Computed density, minimum direct gap and volume per atom across crystals that contain bismuth

Calculations with PW91 in SIESTA 5.4.2 provided the density, minimum direct gap and volume per atom of 13 crystals that contain bismuth, which are summarized in the table below. Unlike the other columns, the mean atomic mass is taken from the formula and not from the calculations.

| crystal | density (g/cm³) | minimum direct gap (eV) | mean atomic mass (u) | volume per atom (Å³) |
|---|---|---|---|---|
| TaBiO4 (Cmmm) | 8.6 | 1.92 | 75.65 | 14.6 |
| Sc2AlBiO6 (R32) | 5.6 | 1.61 | 42.19 | 12.5 |
| TaBiO4 (C2/c) | 9.3 | 3.18 | 75.65 | 13.6 |
| NaBiSe2 (R-3m) | 5.8 | 1.28 | 97.48 | 27.9 |
| Li3Bi (Fm-3m) | 5.0 | 0.88 | 57.45 | 19.3 |
| TlBiTe2 (R-3m) | 7.7 | 0.48 | 167.14 | 36.2 |
| NaBiTe2 (R-3m) | 6.0 | 1.34 | 121.79 | 33.7 |
| TaBiO4 (I4_1/amd) | 7.7 | 3.44 | 75.65 | 16.2 |
| LuSc2BiO6 (R32) | 7.3 | 1.68 | 56.99 | 13.0 |
| LaAlBi2O6 (R3) | 7.6 | 2.75 | 67.98 | 14.9 |
| ScAlBi2O6 (R3) | 7.7 | 2.83 | 58.59 | 12.7 |
| AlBiO3 (R-3c) | 8.5 | 2.60 | 56.79 | 11.2 |
| LiBiO2 (I4_1/amd) | 7.3 | 0.64 | 61.98 | 14.0 |

The mean atomic mass and the volume per atom tend to rise together: a higher mean atomic mass usually comes with a larger volume per atom. An exception is found in TaBiO4 (C2/c) and Li3Bi. The mean atomic mass is 75.65 u for TaBiO4 (C2/c) and 57.45 u for Li3Bi, so TaBiO4 (C2/c) has the higher mean atomic mass, while its volume per atom, 13.6 Å³, is smaller than that of Li3Bi, 19.3 Å³. Crystals that contain oxygen, of which there are 9, show a mean volume per atom of 13.6 Å³, while the other crystals average 29.3 Å³. The volume per atom ranges from 11.2 Å³ for AlBiO3 to 36.2 Å³ for TlBiTe2. As PW91 usually yields slightly larger volumes than measured, the resulting densities are slightly lower than measured ones.